For each of 11 crystals of the WC type, we calculated the lattice parameter c, volume per atom and formation energy with SCAN, using VASP 6.6.1.

```
crystal  c (Å)  volume per atom (Å³)  formation energy (eV/atom)
TaAs      3.44                  17.0                       -0.55
CoAg      4.57                  14.2                        0.39
TaN       2.88                  10.7                       -1.29
HfCu      4.31                  16.8                        0.18
HfTe      3.83                  22.8                       -0.71
NbCu      4.63                  15.0                        0.26
RhW       4.40                  14.4                       -0.05
AgIr      4.83                  15.2                        0.43
CoW       4.21                  13.0                        0.36
TiTe      3.63                  20.8                       -0.69
LuTe      3.94                  27.0                       -1.18
```

- In this set, a higher formation energy generally comes with a larger lattice parameter c, although the relation is not strict.
- Compare TaAs and LuTe. The formation energy of TaAs (-0.55 eV/atom) is higher than that of LuTe (-1.18 eV/atom), but the lattice parameter c of TaAs (3.44 Å) is smaller than that of LuTe (3.94 Å).
- The same kind of exception appears for CoW and RhW. With 0.36 eV/atom, CoW has a higher formation energy than RhW, which has -0.05 eV/atom. Even so, the lattice parameter c of CoW (4.21 Å) is smaller than that of RhW (4.40 Å).
- TaN and AgIr mark the lower and upper limits of the lattice parameter c, with 2.88 Å and 4.83 Å respectively.